**Point defects in crystals that contain iron: maximum shift of a host atom, outward shift of the neighbours and defect formation energy**

For 6 point defects in crystals that contain iron we calculated the maximum shift of a host atom, outward shift of the neighbours and defect formation energy with PET-OMat-S, using UPET, and the results are collected in the following table.

```
crystal   crystal structure                               defect  max. shift of a host atom (Å)  mean outward shift of neighbours (Å)  defect formation energy (eV)
FeCo              CsCl type         Fe vacancy, cell of 31 atoms                          0.022                                −0.011                          1.68
Fe3Co2Ni               Cmmm         Co vacancy, cell of 23 atoms                          0.128                                −0.036                          1.41
Fe4Co3Rh             P4/mmm         Rh vacancy, cell of 31 atoms                          0.134                                −0.134                          1.39
FePdSi4                R-3m  Pd-on-Fe antisite, cell of 24 atoms                          0.162                                 0.137                          0.80
FeSiAs         half-Heusler  As-on-Si antisite, cell of 24 atoms                          0.045                                 0.017                          0.38
MnFe3                P4/mmm  Fe-on-Mn antisite, cell of 32 atoms                          0.010                                 0.003                          0.05
```

Sorting by maximum shift of a host atom leaves the defect formation energy without a clear pattern. We treat the defects as neutral and take their energies relative to the pure elements, with which the atoms are exchanged.